### Maximum gap near the Fermi level and maximum atomic spin moment for scandium vacancies

Listed below are 6 scandium vacancies with their maximum gap near the Fermi level and maximum atomic spin moment. All values were calculated with HSE06, using the unnamed plane-wave code. Geometries come from an earlier relaxation with PBE.

```
crystal	crystal structure	defect	max. gap near the Fermi level (eV)	max. spin moment of an atom (μB)
ScAlN2	Pmn2_1	Sc vacancy, cell of 31 atoms	1.7	0.588
YSc2Al2InN6	P1	Sc vacancy (site 2 of 2), cell of 35 atoms	1.4	0.597
ScTaO4	C2/c	Sc vacancy, cell of 23 atoms	3.0	0.625
ScGaIn2O6	R3	Sc vacancy, cell of 39 atoms	1.5	0.629
Sc2GaN3	P3m1	Sc vacancy (site 3 of 4), cell of 35 atoms	0.6	0.648
Sc2O3	C2/m	Sc vacancy (site 1 of 3), cell of 29 atoms	3.0	0.787
```

Knowing the maximum atomic spin moment of a crystal in this table says little about its maximum gap near the Fermi level. The Sc vacancy in ScTaO4 (0.625 μB) and the Sc vacancy in ScGaIn2O6 (0.629 μB) are close in maximum atomic spin moment, yet their maximum gap near the Fermi level values, 3.0 eV and 1.5 eV, differ clearly. The 3 crystals that contain oxygen have a mean maximum gap near the Fermi level of 2.5 eV. The others average 1.2 eV.